## Calculated minimum direct gap and effective hole mass of sheets that contain selenium

The table below lists minimum direct gap and effective hole mass for 7 sheets that contain selenium, all calculated with PBE in CP2K. Structural relaxation preceded these calculations and was done with r2SCAN+D3(BJ).

\begin{tabular}{lrrr}
\hline
crystal & form & minimum direct gap (eV) & hole mass (mₑ) \\
\hline
HfSeS & single layer & 1.1 & 0.21 \\
PtSn2Se5S & single layer & 1.6 & 0.62 \\
W2TeSe3 & 2 layers & 1.3 & 0.42 \\
Zr2HfSe6 & 3 layers & 1.2 & 0.18 \\
WMoSe2S2 & 2 layers & 1.6 & 1.13 \\
W3SeS5 & 2 layers & 1.5 & 1.03 \\
WMo2Se3S3 & single layer & 1.6 & 0.54 \\
\hline
\end{tabular}

Between Zr2HfSe6, at 0.18 mₑ, and WMoSe2S2, at 1.13 mₑ, lie all other effective hole masses of the table. The effective hole mass and the minimum direct gap mostly rise together in this table. Against the trend, W3SeS5 combines a larger effective hole mass than WMo2Se3S3 (1.03 mₑ versus 0.54 mₑ) with a smaller minimum direct gap (1.5 eV versus 1.6 eV). A mean effective hole mass of 0.78 mₑ holds for the 4 crystals that contain tungsten. For the remaining crystals it is 0.34 mₑ.